Calculated mean nearest-neighbour distance and density of crystals that contain zinc

This table holds calculated mean nearest-neighbour distance and density for 7 crystals that contain zinc. The method is PBEsol, and the program is GPAW. Unlike the other columns, mean atomic mass is taken from the formula rather than calculated.

| crystal | structure | mean nearest-neighbour distance (Å) | mean atomic mass (u) | density (g/cm³) |
|---|---|---|---|---|
| ZnHg3Te2S2 | P3m1 | 2.534 | 123.3 | 7.26 |
| Zn4SeS3 | P-43m | 2.341 | 54.6 | 4.53 |
| ZnO | rock salt | 2.133 | 40.7 | 6.96 |
| Zn2Ru4GeSn | P4/mmm | 2.607 | 90.8 | 10.78 |
| CaHf2ZnO6 | P4/mmm | 2.197 | 55.8 | 6.89 |
| Sc2ZnGeO6 | P-6m2 | 1.928 | 32.4 | 4.78 |
| Zn3PbTe2Se2 | Cm | 2.553 | 102.1 | 6.16 |

The largest mean nearest-neighbour distance belongs to Zn2Ru4GeSn (2.607 Å), the smallest to Sc2ZnGeO6 (1.928 Å). A larger mean nearest-neighbour distance tends to go with a higher mean atomic mass. Against this tendency, the mean nearest-neighbour distance of Zn2Ru4GeSn exceeds that of ZnHg3Te2S2 (2.607 Å against 2.534 Å), while its mean atomic mass is lower: 90.8 u against 123.3 u.